# Calculated volume per atom, formation energy and density of crystals of three elements

I run LDA calculations in GPAW for 19 crystals of three elements, and the table shows the resulting volume per atom, formation energy and density. Unlike the other columns, the mean atomic mass follows directly from the formula.

| crystal | structure | volume per atom (Å³) | mean atomic mass (u) | formation energy (eV/atom) | density (g/cm³) |
|---|---|---|---|---|---|
| MgSiO3 | Pnma | 8.0 | 20.08 | −3.02 | 4.2 |
| HfPbH6 | C2/m | 8.2 | 48.97 | −0.07 | 9.9 |
| MgGeN2 | P3m1 | 11.7 | 31.24 | −0.64 | 4.4 |
| YVO4 | I4_1/amd | 12.6 | 33.97 | −3.38 | 4.5 |
| Ge2SnC3 | P3m1 | 13.2 | 50.00 | 0.67 | 6.3 |
| MgNiP | half-Heusler | 13.8 | 37.99 | −0.52 | 4.6 |
| TaSiGe | Fdd2 | 14.8 | 93.89 | −0.38 | 10.5 |
| LiBSe2 | P3m1 | 17.2 | 43.92 | −0.31 | 4.2 |
| NbIrS | Pmn2_1 | 17.4 | 105.73 | −0.53 | 10.1 |
| Ti2Se3S | P3m1 | 19.1 | 60.78 | −1.24 | 5.3 |
| Al2AsP | P3m1 | 21.2 | 39.96 | −0.53 | 3.1 |
| Si3Ge4Sn | P-43m | 22.4 | 61.69 | 0.05 | 4.6 |
| Si6SnPb | P-42m | 23.2 | 61.80 | 0.19 | 4.4 |
| BaMg2P2 | P-3m1 | 23.9 | 49.58 | −0.98 | 3.4 |
| TaCu3Te4 | P-43m | 24.1 | 110.25 | −0.23 | 7.6 |
| In4SeS3 | P3m1 | 25.6 | 79.30 | −0.57 | 5.1 |
| BeGeBi2 | R3m | 26.7 | 124.90 | 0.26 | 7.8 |
| AgInTe2 | I-42d | 31.6 | 119.47 | −0.21 | 6.3 |
| MgCdTe2 | R3m | 32.4 | 97.98 | −0.60 | 5.0 |

On the whole, the density rises with the mean atomic mass: where the mean atomic mass is higher, the density tends to be higher too. Compare MgCdTe2 with HfPbH6. The mean atomic mass is 97.98 u for MgCdTe2 and 48.97 u for HfPbH6. The density is 5.0 g/cm³ and 9.9 g/cm³. So MgCdTe2 has the higher mean atomic mass and yet the lower density.

Even with its heavier atoms, MgCdTe2 has the lower density. Each atom takes up 32.4 Å³, compared with 8.2 Å³ in HfPbH6, and that settles it. Another exception comes from BaMg2P2 and YVO4. The mean atomic mass of BaMg2P2 is higher, at 49.58 u compared with 33.97 u for YVO4, but BaMg2P2 still shows a density of 3.4 g/cm³, which is lower than the 4.5 g/cm³ of YVO4. The atoms of BaMg2P2 are heavier, yet it is less dense than YVO4. The reason is that they take up more room, 23.9 Å³ per atom against 12.6 Å³, and density is the mean atomic mass divided by the volume per atom. HfPbH6 has a density of 9.9 g/cm³ and BaMg2P2 one of 3.4 g/cm³, although their mean atomic mass is almost the same (48.97 u and 49.58 u).

Keep in mind that LDA tends to give slightly smaller volumes than measurements do, and therefore slightly high densities.